**Table of surface energy and mean nearest-neighbour distance for films that contain zinc**

For 15 films that contain zinc, surface energy and mean nearest-neighbour distance were computed at the SevenNet-0+D3(BJ) level with SevenNet, as listed below.

```
crystal	crystal structure	film	surface energy (J/m²)	mean nearest-neighbour distance (Å)
ZnCdTeSe(11-20)	R3m	4.4 Å	0.362	2.505
InGaZnO4(11-20)	R3m	6.7 Å	1.187	1.950
Sr2ZnBiP(010)	P2_1/m	6.7 Å	0.827	2.650
Mg3Zn2O5(001)	Immm	15.1 Å	2.040	2.085
Zn6Te5Se(100)	C2	19.1 Å	0.421	2.556
Mg2ZnCdS4(11-20)	P3m1	10.1 Å	0.707	2.384
Zn5Te2Se2S(11-20)	R3m	4.1 Å	0.398	2.422
ZnTe(10-10)	wurtzite	3.7 Å	0.334	2.585
Ba3ZnN2O(110)	P4/mmm	8.6 Å	0.468	2.284
Mg2ZnO3(001)	Immm	18.2 Å	2.491	2.077
MgZn2O3(100)	Cmc2_1	14.6 Å	1.238	1.957
MgZnO2(11-20)	P3m1	9.8 Å	1.456	1.943
ZnHg2Te2Se(100)	I-4m2	6.7 Å	0.331	2.641
ZnO(110)	zinc blende	6.5 Å	1.166	1.924
ZnSiN2(11-20)	R-3m	5.6 Å	1.827	1.844
```

The surface energy is highest for Mg2ZnO3(001) at 2.491 J/m² and lowest for ZnHg2Te2Se(100) at 0.331 J/m². Where the mean nearest-neighbour distance is larger, the surface energy is usually lower. Counterexample: Mg3Zn2O5(001), mean nearest-neighbour distance 2.085 Å, surface energy 2.040 J/m², against ZnO(110), mean nearest-neighbour distance 1.924 Å, surface energy 1.166 J/m². The mean nearest-neighbour distance is larger for Mg3Zn2O5(001), the surface energy higher. For the remaining entries the mean surface energy is 1.341 J/m², against 0.369 J/m² for the 5 that contain tellurium.